Films with (11-20) faces, calculated mean nearest-neighbour distance, surface energy and work function

The table lists the mean nearest-neighbour distance, surface energy and work function of 13 films with (11-20) faces, calculated with PBEsol in the unnamed code.

```
crystal,crystal structure,film,mean nearest-neighbour distance (Å),surface energy (J/m²),work function (eV)
ThCd2(11-20),P6/mmm,15.1 Å,3.0310,1.128,4.003
ThAg2(11-20),P6/mmm,9.6 Å,2.9029,1.494,3.863
Ag(11-20),P6_3/mmc,8.6 Å,2.7972,1.130,4.301
LaTiAl4(11-20),P6/mmm,4.5 Å,2.7871,1.323,4.241
PtBi(11-20),NiAs type,6.5 Å,2.7640,0.833,4.564
Li4Ag2PbBi(11-20),R3m,11.8 Å,2.7574,0.636,4.006
NbSi2(11-20),P6_422,4.0 Å,2.5258,2.287,4.382
Al2CuAg(11-20),P-6m2,7.1 Å,2.5157,1.025,4.319
HfP(11-20),P6_3/mmc,3.6 Å,2.5050,1.556,4.630
NiPdSi4(11-20),R-3m,7.9 Å,2.3578,1.088,4.709
CrNi3(11-20),P-6m2,3.7 Å,2.2705,2.849,4.575
Si3Ge2SnC2(11-20),P3m1,5.4 Å,2.0621,0.821,4.801
Si5C3(11-20),P3m1,4.8 Å,1.8227,1.642,4.574
```

The work function ranges from 3.863 eV for ThAg2(11-20) to 4.801 eV for Si3Ge2SnC2(11-20). Mean nearest-neighbour distance and work function tend to run opposite ways: a larger mean nearest-neighbour distance mostly means a smaller work function. The tendency fails for NiPdSi4(11-20) compared with Si5C3(11-20): mean nearest-neighbour distance 2.3578 Å against 1.8227 Å, yet work function 4.709 eV against 4.574 eV, so its work function is larger despite its larger mean nearest-neighbour distance. Likewise, the mean nearest-neighbour distance of Ag(11-20) is larger than that of Li4Ag2PbBi(11-20) (2.7972 Å against 2.7574 Å), while its work function is larger (4.301 eV against 4.006 eV). The 4 crystals that contain silver have a mean work function of 4.122 eV, the others one of 4.498 eV.